This table covers 19 films with (110) faces that contain cobalt. It shows surface energy and maximum atomic spin moment. These were computed with PBE, using Quantum ESPRESSO 7.5.

```
crystal          crystal structure    film  surface energy (J/m²)  max. spin moment of an atom (μB)
CoMoSi(110)           half-Heusler   7.8 Å                   1.84                               0.0
HfCoSi(110)           half-Heusler   6.1 Å                   1.80                               0.0
LiCoO2(110)                 P4/mmm   6.3 Å                   0.29                               2.2
Co2Cu(110)                  I4/mmm   9.0 Å                   2.06                               1.9
TiTaCoRu(110)                 P4mm   4.4 Å                   2.03                               0.0
CoNi2Cu(110)                  P4mm   7.1 Å                   2.12                               2.0
FeCo2Ge(110)               Heusler   6.1 Å                   1.67                               2.9
FeCo4(110)                  I4/mmm   3.5 Å                   2.45                               2.9
Fe2Co2NiPt(110)             P4/mmm   8.2 Å                   1.93                               3.0
VCo2Si(110)                Heusler   8.0 Å                   1.86                               1.0
Fe3Co(110)                   Fm-3m   4.0 Å                   2.33                               2.8
MnFeCoPt(110)                 P4mm   8.2 Å                   1.86                               3.8
MnCo3(110)                    Pmmm   6.1 Å                   2.03                               3.5
CoNiB(110)                    Fmmm   5.4 Å                   2.51                               1.3
FeCo(110)                CsCl type   4.0 Å                   2.25                               2.9
TiCo(110)                CsCl type  12.7 Å                   1.85                               0.9
MnCo2Pd(110)                  P4mm   7.8 Å                   1.85                               3.9
Co2Pd(110)                  I4/mmm   7.5 Å                   1.92                               2.0
Zn2CoAu(110)                P4/mmm   6.6 Å                   1.09                               1.1
```

Sorting by surface energy gives no clear order in maximum atomic spin moment. The two look unrelated in this set. Compare CoMoSi(110) and MnFeCoPt(110). The surface energy is almost equal (1.84 J/m², 1.86 J/m²). The maximum atomic spin moment is not (0.0 μB, 3.8 μB). CoNiB(110) has the highest surface energy, at 2.51 J/m². LiCoO2(110) has the lowest, at 0.29 J/m².